Using MACE-MPA-0+D3(BJ) in MACE 0.3.16, we computed the Young's modulus and elastic constant C12 of 8 crystals that contain indium. The table summarizes these results.

| crystal | Young's modulus (GPa) | C12 (GPa) |
|---|---|---|
| Lu2GaInO6 (R3) | 178.7 | 150.37 |
| Ga2In2Bi3As (R3m) | 39.9 | 39.01 |
| In2CdO4 (spinel) | 118.5 | 115.11 |
| YInN2 (P-4m2) | 76.4 | 58.69 |
| InAlN2 (P3m1) | 197.2 | 109.91 |
| GaInSe2 (P-6m2) | 44.7 | 28.36 |
| In2SeS (R3m) | 38.9 | 28.28 |
| YSc2In2N5 (R-3m) | 267.4 | 117.77 |

At 267.4 GPa, YSc2In2N5 shows the highest Young's modulus of the set. In2SeS shows the lowest, with 38.9 GPa. In most cases, the crystals with a higher elastic constant C12 also have a higher Young's modulus. Lu2GaInO6 and InAlN2 form an exception. Lu2GaInO6 leads in elastic constant C12, with 150.37 GPa against 109.91 GPa. Its Young's modulus is lower nonetheless, with 178.7 GPa against 197.2 GPa. For the 3 crystals that contain nitrogen, the Young's modulus averages 180.3 GPa. For the others, it averages 84.1 GPa.